Listed below are 7 crystals that contain indium together with their elastic constant C11, density, longitudinal speed of sound and volume per atom. All values were calculated with optB88-vdW using VASP.

```
crystal,C11 (GPa),density (g/cm³),longitudinal speed of sound (km/s),volume per atom (Å³)
InN (rock salt),259.72,8.2,5.9,13.00
Ta3In (P4/mmm),234.52,14.4,4.2,18.97
InMo3 (P4/mmm),231.43,9.7,5.1,17.24
Ga2InSbAs2 (P3m1),91.60,5.3,4.1,27.65
InP (zinc blende),85.98,4.6,4.7,26.38
YIn3 (Cu3Au type),84.85,7.2,3.5,25.00
InSb (zinc blende),54.08,5.4,3.4,36.20
```

Of all crystals in the table, InSb has the lowest elastic constant C11 (54.08 GPa) and InN the highest (259.72 GPa). When the crystals are compared by elastic constant C11, those with the higher values are mostly found to have a higher longitudinal speed of sound too. Ta3In and InMo3 go against this. Although the elastic constant C11 of Ta3In (234.52 GPa) is higher than that of InMo3 (231.43 GPa), a lower longitudinal speed of sound is obtained for Ta3In: 4.2 km/s against 5.1 km/s. A nearly equal elastic constant C11 (85.98 GPa and 84.85 GPa) does not imply a similar longitudinal speed of sound, as is seen for InP and YIn3, with 4.7 km/s and 3.5 km/s.